### Crystals that contain hafnium: minimum direct gap and mean nearest-neighbour distance

This table records the minimum direct gap and mean nearest-neighbour distance obtained for 11 crystals that contain hafnium. All values were calculated with r2SCAN+D3(BJ) in the unnamed code.

| crystal | structure | minimum direct gap (eV) | mean nearest-neighbour distance (Å) |
|---|---|---|---|
| Ba2HfSe4 | I4/mmm | 0.98 | 2.7734 |
| ZrHf4Se8S2 | P3m1 | 1.34 | 2.6464 |
| Hf4TiSe8S2 | P3m1 | 0.39 | 2.6194 |
| ZrHf2Te2S4 | C2/m | 1.07 | 2.6109 |
| HfSn2SeS5 | P3m1 | 1.60 | 2.5772 |
| HfTiS4 | P-3m1 | 0.54 | 2.4821 |
| Zr3HfO8 | Pm-3m | 3.89 | 2.1907 |
| Zr3HfO8 | P-4m2 | 4.71 | 2.0695 |
| ZrHfO4 | Pmmn | 4.79 | 2.0657 |
| Zr3HfO8 | P-42m | 4.82 | 2.0654 |
| HfO2 | Pca2_1 | 5.18 | 2.0568 |

As a tendency, the mean nearest-neighbour distance was smaller for crystals with a larger minimum direct gap. ZrHf4Se8S2 and HfTiS4 did not follow this tendency. ZrHf4Se8S2 had the larger minimum direct gap of the two (1.34 eV against 0.54 eV), but its mean nearest-neighbour distance of 2.6464 Å was larger than the 2.4821 Å of HfTiS4. The largest mean nearest-neighbour distance was found for Ba2HfSe4, at 2.7734 Å. The smallest mean nearest-neighbour distance belonged to HfO2, at 2.0568 Å.